Computed density and effective hole mass across crystals that contain sulfur

The table below lists density and effective hole mass for 13 crystals that contain sulfur, all calculated at the PBEsol level with VASP.

| crystal | density (g/cm³) | hole mass (mₑ) |
|---|---|---|
| LiLaW2S8 (I-4) | 4.616 | 1.3 |
| ZnS (zinc blende) | 4.206 | 0.4 |
| Li2GeS3 (Cmc2_1) | 2.519 | 0.6 |
| La2SeSO (Pmn2_1) | 5.767 | 1.0 |
| Be3CdSeS3 (Amm2) | 3.746 | 0.4 |
| Si2SnPbS6 (R3) | 3.614 | 0.5 |
| Ca3SiS (Imma) | 2.178 | 0.7 |
| PbSO3 (P2_1/m) | 6.600 | 2.7 |
| Zn2Cd4Se5S (P3m1) | 5.431 | 0.2 |
| Ga2HgS4 (Ama2) | 4.970 | 0.4 |
| Mg5TeS4 (I4/m) | 3.284 | 0.8 |
| CaHfS3 (P3m1) | 4.914 | 0.6 |
| Li2SeS (P6_3mc) | 3.004 | 0.7 |

In this table, effective hole mass and density show no clear relation to each other. Among these crystals, PbSO3 has the largest effective hole mass (2.7 mₑ) and Zn2Cd4Se5S the smallest (0.2 mₑ).